The table lists 9 crystals of space group Ccce together with their lattice parameter c and formation energy, calculated with PBE in VASP.

\begin{tabular}{lrr}
\hline
crystal & c (Å) & formation energy (eV/atom) \\
\hline
AuSn4 & 6.56 & -0.077 \\
PdSn4 & 6.53 & -0.233 \\
AuSb4 & 6.61 & 0.098 \\
NiSn4 & 6.35 & -0.097 \\
Cd4Au & 6.27 & -0.046 \\
In4Ag & 6.45 & 0.007 \\
Ag4Bi & 5.01 & 0.123 \\
YCr4B4 & 7.39 & -0.213 \\
InSn4 & 7.00 & 0.094 \\
\hline
\end{tabular}

A relation between the lattice parameter c and the formation energy is not apparent from these data. A similar lattice parameter c does not imply a similar formation energy. For PdSn4 and AuSb4 the lattice parameter c is 6.53 Å and 6.61 Å, while the formation energy is -0.233 eV/atom and 0.098 eV/atom. Of all crystals listed, YCr4B4 has the largest lattice parameter c (7.39 Å) and Ag4Bi the smallest (5.01 Å).